The table lists volume per atom, effective electron mass and formation energy for 9 crystals that contain thallium, calculated with PBEsol in VASP 6.6.1.

| crystal | structure | volume per atom (Å³) | electron mass (mₑ) | formation energy (eV/atom) |
|---|---|---|---|---|
| RbGa4Tl3Te4Se4 | C222 | 28.2 | 0.166 | -0.51 |
| Tl2SnPbI6 | P4/mmm | 46.0 | 0.088 | -0.60 |
| Li2Tl2SnS4 | Ibam | 23.2 | 0.475 | -0.71 |
| Tl3IBr2 | P-6m2 | 36.9 | 0.221 | -0.82 |
| Tl2SnBr6 | Fm-3m | 30.8 | 0.237 | -0.88 |
| Rb2Tl2BrCl5 | I4mm | 34.8 | 0.278 | -1.28 |
| Y2Tl2S3O | Pm | 23.6 | 0.645 | -1.75 |
| Zr2AlTlO6 | Amm2 | 17.8 | 0.821 | -2.68 |
| CsTiTlF6 | P3m1 | 17.7 | 7.043 | -3.02 |

As a tendency, effective electron mass is smaller in crystals whose formation energy is higher. The tendency does not hold for Li2Tl2SnS4 and Tl2SnBr6. Although the formation energy of Li2Tl2SnS4 (-0.71 eV/atom) is higher than that of Tl2SnBr6 (-0.88 eV/atom), its effective electron mass (0.475 mₑ) is larger than that of Tl2SnBr6 (0.237 mₑ).

The formation energy of RbGa4Tl3Te4Se4, -0.51 eV/atom, is the highest in the table. That of CsTiTlF6, -3.02 eV/atom, is the lowest. Crystals that contain tin (3 of them) average -0.73 eV/atom in formation energy. The remaining crystals average -1.68 eV/atom.